### Calculated maximum zone-centre phonon frequency without LO shift and lattice parameter b, crystals of space group Imma that contain sulfur

I computed maximum zone-centre phonon frequency without LO shift and lattice parameter b for 8 crystals of space group Imma that contain sulfur with PET-OMat-S, using UPET. The results are in the table.

| crystal | max. phonon at Γ, no LO shift (cm⁻¹) | b (Å) |
|---|---|---|
| GeSeS | 319.99 | 7.3201 |
| HfSnS4 | 323.70 | 7.4149 |
| TiSnS4 | 336.32 | 7.3895 |
| PdReS4 | 351.43 | 7.3602 |
| PdWS4 | 355.31 | 7.3902 |
| WSnS4 | 363.72 | 7.9078 |
| CaTi2S4 | 384.90 | 7.6070 |
| AlGaS3 | 434.91 | 9.6200 |

Crystals with a higher maximum zone-centre phonon frequency without LO shift mostly have a larger lattice parameter b too. One exception: PdReS4 has a higher maximum zone-centre phonon frequency without LO shift than HfSnS4, 351.43 cm⁻¹ against 323.70 cm⁻¹, but its lattice parameter b is smaller, 7.3602 Å against 7.4149 Å. AlGaS3 has the highest maximum zone-centre phonon frequency without LO shift in the table, 434.91 cm⁻¹. GeSeS has the lowest, 319.99 cm⁻¹.